## Elastic constant C13, transverse speed of sound, elastic constant C44 and mean nearest-neighbour distance, calculated for crystals that contain titanium

For each of 11 crystals that contain titanium, the table gives the elastic constant C13, transverse speed of sound, elastic constant C44 and mean nearest-neighbour distance as calculated with PET-OMat-S in UPET.

| crystal | C13 (GPa) | transverse speed of sound (km/s) | C44 (GPa) | mean nearest-neighbour distance (Å) |
|---|---|---|---|---|
| Ti2TaW5 (I4/mmm) | 184.6 | 1.8 | 41.22 | 2.767 |
| TiCu2AgW (I4mm) | 122.7 | 2.1 | 78.71 | 2.708 |
| TiAl2Cu (R3m) | 48.0 | 2.9 | 43.49 | 2.688 |
| HfTi2V2N5 (R-3m) | 172.6 | 4.3 | 172.33 | 2.117 |
| Ti2VCN2 (P3m1) | 172.3 | 5.4 | 166.57 | 2.094 |
| TiTaC2 (P4/mmm) | 123.5 | 4.4 | 158.36 | 2.203 |
| TiTa2Nb2N5 (P-6m2) | 139.2 | 4.5 | 177.35 | 2.220 |
| Hf2Ti2VN5 (I4mm) | 124.8 | 3.9 | 104.62 | 2.119 |
| TiNb4Ru5 (P4/mmm) | 184.2 | 2.5 | 61.10 | 2.726 |
| Ti3Pd3Si2Ge (P-62m) | 130.6 | 2.9 | 85.36 | 2.527 |
| Ti3Cu7Mo3 (R3m) | 110.0 | 2.4 | 58.71 | 2.503 |

Ti2TaW5 has the largest mean nearest-neighbour distance (2.767 Å), while Ti2VCN2 has the smallest mean nearest-neighbour distance (2.094 Å). The transverse speed of sound and the mean nearest-neighbour distance broadly run in opposite directions: crystals with a higher transverse speed of sound generally have a smaller mean nearest-neighbour distance. Compare TiAl2Cu with Ti3Cu7Mo3: the transverse speed of sound is 2.9 km/s against 2.4 km/s, so higher for TiAl2Cu, while the mean nearest-neighbour distance of TiAl2Cu is larger, 2.688 Å against 2.503 Å.